The table lists band gap and effective electron mass for 6 crystals of space group Imm2, calculated at the RPBE level with SIESTA. The crystal structures were relaxed beforehand with PBEsol. Mean atomic masses are taken from the formulas, not from the calculations.

```
crystal,band gap (eV),mean atomic mass (u),electron mass (mₑ)
Cd3Te2S,0.878,104.08,0.09
Cd3Se2S,1.052,87.87,0.10
BaCaHf2O6,4.206,63.04,0.84
BaCaSn2O6,1.689,51.08,0.34
BaCaZr2O6,3.753,45.59,1.02
BaCaTi2O6,2.328,36.91,0.93
```

Where the effective electron mass is larger, the mean atomic mass is mostly lower. Compare BaCaHf2O6 with BaCaSn2O6: the effective electron mass is 0.84 mₑ against 0.34 mₑ, while the mean atomic mass is 63.04 u against 51.08 u, so the mean atomic mass of BaCaHf2O6 is higher despite its larger effective electron mass. The effective electron mass ranges from 0.09 mₑ for Cd3Te2S to 1.02 mₑ for BaCaZr2O6. The series BaCaTi2O6 0.93 mₑ, BaCaZr2O6 1.02 mₑ, BaCaHf2O6 0.84 mₑ replaces one element by the next in its group, but the effective electron mass shows no steady direction. With RPBE, calculated band gaps usually fall short of measured ones.